For 17 point defects in crystals that contain niobium, the table gives the density of states near the Fermi level, change in volume per atom and substitution energy. These are calculated values, obtained with PBEsol in VASP 6.6.1.

```
crystal    crystal structure                                                                defect  DOS within 0.4 eV of the Fermi level (states/eV per atom)  change in volume (%)  substitution energy (eV)
TaNb2N3                P-6m2                                             V-doped, cell of 24 atoms                                                      0.122                  -1.6                      0.23
NbAl3                 I4/mmm                                            Ta-doped, cell of 36 atoms                                                      0.153                   0.0                      0.42
NbN                  WC type                                             C-doped, cell of 36 atoms                                                      0.186                   0.2                      1.95
NbWSi3C5                P3m1                                            Ta-doped, cell of 40 atoms                                                      0.299                   0.0                     -0.08
Hf2Nb2CN3                 Pm                                            Ta-doped, cell of 32 atoms                                                      0.302                  -0.1                      0.09
NbB2                  P6/mmm  Hf-doped, +1.2% biaxial strain in the (0001) plane, cell of 24 atoms                                                      0.311                   0.6                     -0.93
NbAl5Ni2              I4/mmm                                            Co-doped, cell of 32 atoms                                                      0.325                  -0.2                      0.04
NbC                   I4/mmm   Ta-doped, −0.8% biaxial strain in the (001) plane, cell of 32 atoms                                                      0.352                   0.0                     -0.09
ZrNb2CN2                Immm                                            Hf-doped, cell of 30 atoms                                                      0.399                  -0.2                     -0.14
TaNb2CN2                P3m1                                            Bi-doped, cell of 24 atoms                                                      0.401                   3.7                      6.83
Nb2C                    Pnma                                             N-doped, cell of 24 atoms                                                      0.409                  -0.5                     -1.58
Ti2Nb2CN3             I4/mmm                                            Ta-doped, cell of 32 atoms                                                      0.430                   0.0                     -0.03
Ti3Nb2N5                C2/m                                             S-doped, cell of 30 atoms                                                      0.440                   3.7                      2.52
ScNbSi4               I4/mmm                                             W-doped, cell of 24 atoms                                                      0.548                  -0.9                      1.46
TaNbC2                 P-6m2                                             V-doped, cell of 36 atoms                                                      0.746                  -1.0                      0.42
NbW2             cubic Laves                                            Hf-doped, cell of 24 atoms                                                      0.903                   0.5                     -1.01
Ta3Nb                  Fm-3m                                            Ti-doped, cell of 32 atoms                                                      1.329                  -0.2                      0.15
```

The change in volume per atom and the substitution energy do not show any clear connection across these crystals. These are neutral defects, and the energies assume that atoms are exchanged with the pure elements.